For each of 13 point defects in crystals that contain zinc, the maximum gap near the Fermi level, change in volume per atom, substitution energy and distance to the site's neighbours were calculated using r2SCAN as implemented in the unnamed plane-wave code, and the results are collected in the following table.

| crystal | crystal structure | defect | max. gap near the Fermi level (eV) | change in volume (%) | substitution energy (eV) | mean distance to neighbours (Å) |
|---|---|---|---|---|---|---|
| ZnAl2O4 | spinel | Ni-doped, cell of 56 atoms | 1.8 | 0.23 | 5.938 | 1.964 |
| ZnO | wurtzite | As-doped, cell of 48 atoms | 1.2 | 1.61 | 3.582 | 2.067 |
| ZnGa2O4 | spinel | Ge-doped, cell of 28 atoms | 1.4 | 2.99 | 3.074 | 2.097 |
| Cu2ZnSnS4 | I-42m | Ru-doped, cell of 40 atoms | 0.3 | 0.09 | 2.792 | 2.257 |
| Mg3ZnO4 | P2/m | Ga-doped, cell of 32 atoms | 3.1 | 1.69 | 1.866 | 2.108 |
| Zn2Si2As3P | C2 | Ge-doped, cell of 32 atoms | 1.1 | 0.98 | 1.661 | 2.400 |
| ZnCd3Te2S2 | Cmm2 | Cu-doped, cell of 32 atoms | 0.9 | −0.81 | 1.591 | 2.460 |
| ZnAlGaSe4 | I-4 | Cd-doped, cell of 35 atoms | 2.5 | 0.66 | 1.463 | 2.618 |
| ZnTe | wurtzite | Ag-doped, cell of 36 atoms | 1.7 | 0.39 | 1.440 | 2.738 |
| ZnSnP2 | I-42d | N-doped, cell of 32 atoms | 0.7 | −3.07 | 1.293 | 2.138 |
| TiZnO3 | R-3 | Cd-doped, cell of 40 atoms | 3.5 | 1.86 | 0.826 | 2.254 |
| Zn2AlCuTe4 | I-42m | In-doped, cell of 40 atoms | 1.5 | 1.04 | 0.310 | 2.796 |
| Cu2ZnSnSe4 | I-4 | Y-doped, cell of 32 atoms | 0.3 | 0.95 | −2.925 | 2.712 |

Across the table, the substitution energy is highest for Ni-doped ZnAl2O4 (5.938 eV) and lowest for Y-doped Cu2ZnSnSe4 (−2.925 eV). Crystals with a higher substitution energy generally have a smaller distance to the site's neighbours, although the trend is not without exceptions. Ge-doped Zn2Si2As3P and N-doped ZnSnP2 depart from this trend: Ge-doped Zn2Si2As3P has the higher substitution energy (1.661 eV against 1.293 eV), yet its distance to the site's neighbours is larger (2.400 Å against 2.138 Å). Taking the 3 entries that contain copper separately, we obtain a mean substitution energy of 0.059 eV, against 2.273 eV for the rest of the table. All defects are neutral, and their energies refer to atoms exchanged with the pure elements.